# Computed basal-plane phonon-limited resistivity at 300 K and mean nearest-neighbour distance across crystals of space group P-6

The table below lists the calculated basal-plane phonon-limited resistivity at 300 K and mean nearest-neighbour distance of 8 crystals of space group P-6. All values were obtained with PBEsol in the unnamed plane-wave code.

| crystal | basal-plane phonon-limited resistivity at 300 K (μΩ cm) | mean nearest-neighbour distance (Å) |
|---|---|---|
| TaReMoP3 | 57 | 2.44 |
| HfTaVN3 | 48 | 2.09 |
| ZrTaVN3 | 48 | 2.09 |
| Ta2MoN3 | 38 | 2.06 |
| Ta2WN3 | 33 | 2.06 |
| TiTaVN3 | 32 | 2.00 |
| Ta2VN3 | 17 | 2.04 |
| TaNbN2 | 17 | 2.07 |

The basal-plane phonon-limited resistivity at 300 K and the mean nearest-neighbour distance tend to rise together: a higher basal-plane phonon-limited resistivity at 300 K usually comes with a larger mean nearest-neighbour distance. An exception is found in Ta2MoN3 and TaNbN2. The basal-plane phonon-limited resistivity at 300 K is 38 μΩ cm for Ta2MoN3 and 17 μΩ cm for TaNbN2, so Ta2MoN3 has the higher basal-plane phonon-limited resistivity at 300 K, while its mean nearest-neighbour distance, 2.06 Å, is smaller than that of TaNbN2, 2.07 Å. The largest mean nearest-neighbour distance in the table belongs to TaReMoP3, at 2.44 Å, and the smallest to TiTaVN3, at 2.00 Å.